Table of minimum direct gap and lattice parameter a: crystals of space group Pmc2_1 that contain oxygen

For 6 crystals of space group Pmc2_1 that contain oxygen, the table shows minimum direct gap and lattice parameter a. These are results of PBEsol calculations run in GPAW 26.7.0. The mean atomic mass comes from the formula, not from the calculations.

| crystal | minimum direct gap (eV) | a (Å) | mean atomic mass (u) |
|---|---|---|---|
| HfWO5 | 2.500 | 3.5387 | 63.2 |
| ZrTiO4 | 3.125 | 3.8534 | 33.8 |
| TiGeO4 | 2.962 | 3.6542 | 30.7 |
| HfTiO4 | 3.103 | 3.8537 | 48.4 |
| TaSbO5 | 2.163 | 3.8208 | 54.7 |
| HfSnO4 | 2.761 | 3.9409 | 60.2 |

The smallest minimum direct gap is that of TaSbO5, 2.163 eV. The largest is that of ZrTiO4, 3.125 eV. As a rule, though with exceptions, a crystal with a larger minimum direct gap here has a lower mean atomic mass.

One exception: HfWO5 has a larger minimum direct gap than TaSbO5, 2.500 eV against 2.163 eV, but a higher mean atomic mass, 63.2 u against 54.7 u. ZrTiO4 (3.125 eV) and HfTiO4 (3.103 eV) are close in minimum direct gap, yet their mean atomic mass values, 33.8 u and 48.4 u, differ clearly. The 3 crystals that contain titanium have a mean minimum direct gap of 3.063 eV. The others average 2.475 eV.